The 16 films that contain lanthanum in the table below are compared by their surface energy and mean nearest-neighbour distance, which were computed with UPET at the PET-OMat-S level.

```
crystal	crystal structure	film	surface energy (J/m²)	mean nearest-neighbour distance (Å)
LaNiSi2(001)	Cmcm	4.1 Å	1.26	2.48
LaYO3(11-20)	P3m1	5.7 Å	1.11	2.21
NaLaO2(11-20)	R-3m	5.4 Å	1.07	2.34
LiLa2RuO6(010)	P2_1/c	8.7 Å	1.06	2.02
LaGa2Ni(100)	Cmmm	4.3 Å	1.02	2.53
LaPd3(111)	Cu3Au type	7.2 Å	1.00	2.91
La2Co3(110)	Cmce	8.5 Å	0.93	2.46
LaC2(001)	I4/mmm	16.3 Å	0.88	1.72
LaMg2Zn2(100)	I4/mmm	8.6 Å	0.79	2.79
La2ScFeO6(11-20)	P-6m2	7.6 Å	0.68	2.05
LaVO4(110)	I4_1/amd	10.5 Å	0.61	1.86
LaCuO2(11-20)	R-3m	3.9 Å	0.59	1.90
LaTi2TaO8(100)	I-4m2	3.5 Å	0.57	1.86
La5As4P(010)	Immm	6.1 Å	0.53	2.95
SrLaI4(001)	C2/c	6.2 Å	0.19	3.24
LaCl3(10-10)	P6_3/m	13.2 Å	0.11	2.93
```

The surface energy ranges from 0.11 J/m² for LaCl3(10-10), which has the lowest surface energy, up to 1.26 J/m² for LaNiSi2(001), which has the highest surface energy. The surface energy does not follow the mean nearest-neighbour distance in any obvious pattern across this set of crystals.